## Density and band gap of crystals of space group P1 that contain oxygen

Below, the density and band gap of 19 crystals of space group P1 that contain oxygen are shown. These values were obtained from PBEsol calculations in the unnamed plane-wave code. Measured band gaps are usually larger than those calculated with PBEsol.

<table>
<tr><th>crystal</th><th>density (g/cm³)</th><th>band gap (eV)</th></tr>
<tr><td>HfSi4Ge3O16</td><td>3.2</td><td>4.44</td></tr>
<tr><td>ZrHf2Si3O12</td><td>4.3</td><td>4.73</td></tr>
<tr><td>Sc7Ga5Ge6O30</td><td>4.6</td><td>3.27</td></tr>
<tr><td>MgZnSn6O8</td><td>5.6</td><td>0.93</td></tr>
<tr><td>Mg4Al3InP4O20</td><td>3.0</td><td>4.22</td></tr>
<tr><td>Sc3AlGa4O12</td><td>4.7</td><td>3.08</td></tr>
<tr><td>TaV3O10</td><td>5.5</td><td>1.80</td></tr>
<tr><td>Si3CO8</td><td>2.2</td><td>5.80</td></tr>
<tr><td>Mg4AlIn3P4O20</td><td>3.5</td><td>3.30</td></tr>
<tr><td>SiGe3O8</td><td>2.7</td><td>3.96</td></tr>
<tr><td>SiGe3N4O2</td><td>4.2</td><td>3.23</td></tr>
<tr><td>Ti2NbVO8</td><td>4.8</td><td>0.00</td></tr>
<tr><td>Ti2Si3SnO12</td><td>2.9</td><td>3.67</td></tr>
<tr><td>Al2GaInS5O</td><td>3.7</td><td>1.28</td></tr>
<tr><td>ScGa2InO6</td><td>5.5</td><td>2.17</td></tr>
<tr><td>Li8Se3SO16</td><td>2.7</td><td>4.23</td></tr>
<tr><td>GeO2</td><td>3.0</td><td>3.62</td></tr>
<tr><td>Si3GeN4O2</td><td>3.3</td><td>4.19</td></tr>
<tr><td>Ta3NbO10</td><td>7.9</td><td>2.98</td></tr>
</table>

Crystals with a higher density mostly have a smaller band gap. This is a tendency, not a strict rule. Against this tendency, the band gap of ZrHf2Si3O12 (4.73 eV) is larger than that of GeO2 (3.62 eV), although ZrHf2Si3O12 has a higher density (4.3 g/cm³ against 3.0 g/cm³).

Of these crystals, 7 contain silicon. Their mean density is 3.3 g/cm³. For the others, it is 4.5 g/cm³. The density ranges from 2.2 g/cm³ for Si3CO8 to 7.9 g/cm³ for Ta3NbO10.